### The defect formation energy, maximum gap near the Fermi level and outward shift of the neighbours of point defects in crystals that contain indium

Below are calculated values for 8 point defects in crystals that contain indium. The table gives the defect formation energy, maximum gap near the Fermi level and outward shift of the neighbours, computed with PBE in VASP 6.6.1.

| crystal | crystal structure | defect | defect formation energy (eV) | max. gap near the Fermi level (eV) | mean outward shift of neighbours (Å) |
|---|---|---|---|---|---|
| MgAlInO4 | R3m | In-on-Al antisite, cell of 28 atoms | 4.201 | 2.34 | 0.184 |
| AlInAsP | R3m | Al vacancy, cell of 27 atoms | 3.888 | 0.73 | −0.108 |
| Al3In2N5 | R-3m | N vacancy (site 1 of 3), cell of 39 atoms | 2.647 | 1.41 | 0.025 |
| AlIn2As2P | Cm | As vacancy (next to 1 Al and 3 In), cell of 35 atoms | 2.613 | 0.49 | −0.186 |
| AlInP2 | R3m | P vacancy (next to 1 Al and 3 In), cell of 27 atoms | 2.449 | 1.36 | −0.208 |
| InAs | zinc blende | As-on-In antisite, cell of 32 atoms | 2.024 | 0.29 | −0.030 |
| Al3InSb2AsP | Pmm2 | Al-on-In antisite, cell of 32 atoms | −0.394 | 0.48 | −0.142 |
| InAlN2 | P3m1 | Al-on-In antisite (site 2 of 4), cell of 48 atoms | −3.434 | 0.52 | −0.218 |

The maximum gap near the Fermi level is largest for the In-on-Al antisite in MgAlInO4 (2.34 eV) and smallest for the As-on-In antisite in InAs (0.29 eV). As a tendency, the defect formation energy is higher in crystals whose maximum gap near the Fermi level is larger. The Al-on-In antisite in InAlN2 and the As-on-In antisite in InAs go against this. The Al-on-In antisite in InAlN2 has a larger maximum gap near the Fermi level (0.52 eV against 0.29 eV), yet its defect formation energy is lower (−3.434 eV against 2.024 eV). The defects carry no charge. Their energies refer to the pure elements as the source and sink of atoms.